**Summary of calculated densities of states near the Fermi level in crystals that contain tin**

For 9 crystals that contain tin, the table gives the densities of states near the Fermi level. These are calculated values, obtained with PBE in VASP 6.6.1. The crystal structures were relaxed beforehand with PBEsol. Unlike the other columns, the mean atomic mass is taken from the formula rather than calculated.

```
crystal      structure  DOS within 0.2 eV of the Fermi level (states/eV per atom)  mean atomic mass (u)
Si2Sn           P6/mmm                                                       0.55                  58.3
Mn5FeSn2          Amm2                                                       0.77                  71.0
SiGeSn2            R3m                                                       0.19                  84.5
GeSnAs2          I-42d                                                       0.30                  85.3
Rb2CdSnIBr5       Pmmm                                                       0.03                  92.8
Nb2GeSn          P-6m2                                                       0.86                  94.3
VSn2            P6_422                                                       0.69                  96.1
Ge2SnPb2C        I-4m2                                                       0.29                 115.1
Pt4GeSn          P-6m2                                                       0.52                 161.9
```

The density of states near the Fermi level is highest for Nb2GeSn, with 0.86 states/eV per atom, and lowest for Rb2CdSnIBr5, with 0.03 states/eV per atom. We see no clear trend linking the mean atomic mass to the density of states near the Fermi level in this set. The crystals Rb2CdSnIBr5 and Nb2GeSn have nearly the same mean atomic mass, 92.8 u and 94.3 u, but clearly different values of density of states near the Fermi level, 0.03 states/eV per atom and 0.86 states/eV per atom.